The following table gathers calculated band gaps for 7 crystals of space group Pmm2. The calculations were performed in GPAW at the PBEsol+D3(BJ) level. The geometries used here are those obtained from an earlier relaxation with r2SCAN. Unlike the other columns, the mean atomic mass is fixed by the formula alone and was not calculated.

| crystal | mean atomic mass (u) | band gap (eV) |
|---|---|---|
| Zn4TeSe2S | 72 | 0.9 |
| Zn3CdTeSe2S | 78 | 0.8 |
| ZnCd3Se2S2 | 78 | 0.7 |
| Cd4TeSe2S | 96 | 0.3 |
| Ag2HgSnTe4 | 131 | 0.0 |
| Ga2In2Sb3As | 101 | 0.0 |
| ZnHg3Se2S2 | 111 | 0.0 |

A larger band gap tends to go with a lower mean atomic mass in this table. Calculations of this kind do not reveal whether all of these crystals can actually be made, and some of them exist only on paper.